**Electron affinity, ionisation energy and band gap of films that contain sulfur**

This table lists 12 films that contain sulfur. For each one it gives the electron affinity, ionisation energy and band gap. All values were calculated with LDA in PySCF. One thing to know: the crystal structures came from an earlier relaxation with r2SCAN.

| crystal | crystal structure | film | electron affinity (eV) | ionisation energy (eV) | band gap (eV) |
|---|---|---|---|---|---|
| Ag2S(100) | P4_32_12 | 4.5 Å | 4.804 | 5.2 | 0.43 |
| Pb5SeS4(100) | C2/m | 18.5 Å | 4.227 | 4.8 | 0.54 |
| Cd2SeS(100) | P4/nmm | 8.0 Å | 4.935 | 5.6 | 0.62 |
| Pb3Se2S(001) | Immm | 12.8 Å | 4.093 | 4.9 | 0.83 |
| HfSnS4(110) | Imma | 10.3 Å | 5.448 | 6.4 | 0.97 |
| Pb2SeS(100) | P4/nmm | 8.5 Å | 3.786 | 4.8 | 1.03 |
| KBiS2(11-20) | R-3m | 10.2 Å | 3.423 | 4.5 | 1.04 |
| Pb7SeS6(110) | C2/m | 8.3 Å | 3.941 | 5.0 | 1.07 |
| In4CdSb4S(11-20) | R3m | 4.5 Å | 3.910 | 5.1 | 1.19 |
| Cd3SeS2(110) | Cmc2_1 | 6.3 Å | 4.305 | 6.1 | 1.84 |
| K4HfCS6(010) | Imm2 | 5.7 Å | 2.147 | 4.0 | 1.89 |
| KInS2(11-20) | R-3m | 7.8 Å | 3.067 | 5.3 | 2.21 |

Put the ionisation energy next to the electron affinity. Mostly, when one goes up, so does the other. But look at KInS2(11-20) and Pb5SeS4(100). KInS2(11-20) has the higher ionisation energy, 5.3 eV against 4.8 eV. Yet its electron affinity is smaller: 3.067 eV against 4.227 eV. There are 3 crystals here that contain potassium. On average their electron affinity is 2.879 eV, against 4.383 eV for the remaining ones.